Calculated with PBEsol in the unnamed plane-wave code: shear modulus, elastic constant C44, elastic constant C12 and band gap for 13 crystals that contain oxygen.

```
crystal,structure,shear modulus (GPa),C44 (GPa),C12 (GPa),band gap (eV)
WO2,rutile,159,157,348.8,0.00
AlIrO4,I4_1md,121,135,62.1,0.00
AlGaO3,R32,120,106,170.5,4.03
Ga2O3,R-3c,96,82,176.4,2.70
Gd2O3,P-3m1,49,78,144.2,2.98
BaZr2PbO6,Fm-3m,90,75,88.1,2.93
YScO3,R32,72,73,149.3,4.38
Hf2Sb2O7,Fd-3m,77,72,106.1,2.16
ScGa3O6,R-3,84,60,140.4,3.46
MgZnGe2O6,R3,81,56,146.9,2.96
YInCO,P6_3mc,71,54,75.1,1.14
K2La2Si3O10,I4/mmm,71,52,122.0,2.68
CaLa2SiO6,R-3,56,50,106.6,4.22
```

- The shear modulus of WO2, 159 GPa, is the highest in the table. That of Gd2O3, 49 GPa, is the lowest.
- On the whole, elastic constant C44 follows shear modulus: the higher the shear modulus, the higher the elastic constant C44, with exceptions.
- Compare MgZnGe2O6 and Gd2O3. MgZnGe2O6 has a higher shear modulus (81 GPa vs 49 GPa), but its elastic constant C44 is lower: 56 GPa vs 78 GPa.